We calculated the effective electron mass, minimum direct gap, density and volume per atom of 11 crystals that contain gallium with optB86b-vdW in VASP 6.6.1, and the results are listed below.

```json
[
  {"crystal": "Ga3In3WO12", "structure": "R3", "electron mass (mₑ)": 0.27, "minimum direct gap (eV)": 2.3, "density (g/cm³)": 7.06, "volume per atom (Å³)": 11.5},
  {"crystal": "GaAlN2", "structure": "P3m1", "electron mass (mₑ)": 0.24, "minimum direct gap (eV)": 2.8, "density (g/cm³)": 4.68, "volume per atom (Å³)": 11.1},
  {"crystal": "Y2Sc5GaN8", "structure": "C222", "electron mass (mₑ)": 0.23, "minimum direct gap (eV)": 0.4, "density (g/cm³)": 5.04, "volume per atom (Å³)": 12.0},
  {"crystal": "GaBSbAs", "structure": "R3m", "electron mass (mₑ)": 0.31, "minimum direct gap (eV)": 0.7, "density (g/cm³)": 5.55, "volume per atom (Å³)": 20.8},
  {"crystal": "GaBPN", "structure": "P-6m2", "electron mass (mₑ)": 0.24, "minimum direct gap (eV)": 0.9, "density (g/cm³)": 3.31, "volume per atom (Å³)": 15.7},
  {"crystal": "Ga2TeSe", "structure": "R3m", "electron mass (mₑ)": 0.10, "minimum direct gap (eV)": 0.4, "density (g/cm³)": 5.22, "volume per atom (Å³)": 27.5},
  {"crystal": "GaAlN2", "structure": "R-3m", "electron mass (mₑ)": 0.32, "minimum direct gap (eV)": 2.7, "density (g/cm³)": 5.79, "volume per atom (Å³)": 8.9},
  {"crystal": "Ga4TeSeS2", "structure": "P3m1", "electron mass (mₑ)": 0.13, "minimum direct gap (eV)": 0.3, "density (g/cm³)": 4.65, "volume per atom (Å³)": 24.5},
  {"crystal": "ScGaN2", "structure": "R-3m", "electron mass (mₑ)": 0.51, "minimum direct gap (eV)": 2.8, "density (g/cm³)": 5.67, "volume per atom (Å³)": 10.4},
  {"crystal": "MgScGaO4", "structure": "R3m", "electron mass (mₑ)": 0.43, "minimum direct gap (eV)": 3.3, "density (g/cm³)": 4.23, "volume per atom (Å³)": 11.4},
  {"crystal": "AlGa2N3", "structure": "I-4m2", "electron mass (mₑ)": 0.21, "minimum direct gap (eV)": 2.4, "density (g/cm³)": 5.14, "volume per atom (Å³)": 11.2}
]
```

No crystal here goes above the effective electron mass of ScGaN2, which is 0.51 mₑ, or below that of Ga2TeSe, which is 0.10 mₑ. The minimum direct gap and the effective electron mass mostly go up together in this table: a larger minimum direct gap usually comes with a larger effective electron mass. Not every crystal fits, though. AlGa2N3 has a larger minimum direct gap than GaBSbAs (2.4 eV against 0.7 eV), yet a smaller effective electron mass (0.21 mₑ against 0.31 mₑ). If we split the table, the 3 crystals that contain scandium come to a mean effective electron mass of 0.39 mₑ, against 0.23 mₑ for all others.